### Overview of degree of spin polarisation near the Fermi level and maximum atomic spin moment in crystals that contain manganese

This page collects the degree of spin polarisation near the Fermi level and maximum atomic spin moment of 7 crystals that contain manganese, as calculated with PBE in GPAW. The column for mean atomic mass is derived from the formula alone and is not a calculated result.

```
crystal             mean atomic mass (u)  degree of spin polarisation (%)  max. spin moment of an atom (μB)
Mn6AlAuC2 (P4/mmm)                 57.76                              4.5                              3.10
Mn4Sb3As (P-6m2)                   82.49                              5.1                              3.14
MnNiPdPt (Pmmm)                   103.78                              8.2                              3.55
Mn4AsP3 (P-6m2)                    48.45                             25.1                              2.28
Mn5Al2Ga3 (C2/m)                   53.78                             32.5                              2.44
MnW (Cmmm)                        119.39                             38.8                              1.54
MnCd3O4 (Pm-3m)                    57.02                             85.1                              4.36
```

The degree of spin polarisation near the Fermi level ranges from 4.5 % for Mn6AlAuC2 up to 85.1 % for MnCd3O4. Across these crystals, the degree of spin polarisation near the Fermi level and the mean atomic mass do not appear to be related in any obvious way.